Table of mean nearest-neighbour distance, maximum zone-centre phonon frequency without LO shift and shear modulus for crystals of three elements

The table below covers 10 crystals of three elements. Its columns give the mean nearest-neighbour distance, maximum zone-centre phonon frequency without LO shift and shear modulus. None of these values was measured. They come from PET-OMAD-S calculations in UPET 0.3.1.

| crystal | structure | mean nearest-neighbour distance (Å) | max. phonon at Γ, no LO shift (cm⁻¹) | shear modulus (GPa) |
|---|---|---|---|---|
| B5Sb2P3 | R3m | 2.0020 | 775.5 | 95.4 |
| TiMo2N3 | P2/m | 2.0961 | 696.4 | 74.9 |
| Si3Ge7C2 | Cm | 2.1876 | 622.8 | 51.8 |
| KLaO2 | R-3m | 2.5550 | 399.8 | 69.8 |
| AlPtW6 | Pm-3 | 2.5276 | 335.7 | 132.0 |
| HfSnS4 | Imma | 2.5437 | 327.6 | 28.8 |
| Ga6Sb5P | Cm | 2.5466 | 321.6 | 28.0 |
| Sn4Se3S5 | Cm | 2.6102 | 302.3 | 25.1 |
| CdHg4S5 | R3m | 2.5371 | 284.3 | 13.8 |
| Zn7CdTe8 | R3m | 2.6382 | 198.7 | 21.3 |

AlPtW6 has the highest shear modulus in the table, at 132.0 GPa. CdHg4S5 has the lowest shear modulus, at 13.8 GPa. Compare the shear modulus with the maximum zone-centre phonon frequency without LO shift. On the whole, a higher shear modulus comes with a higher maximum zone-centre phonon frequency without LO shift.

Take AlPtW6 and TiMo2N3. The shear modulus of AlPtW6 is higher, 132.0 GPa against 74.9 GPa. But its maximum zone-centre phonon frequency without LO shift is lower, 335.7 cm⁻¹ against 696.4 cm⁻¹. The 3 crystals that contain sulfur have a mean shear modulus of 22.6 GPa. For the others the mean is 67.6 GPa.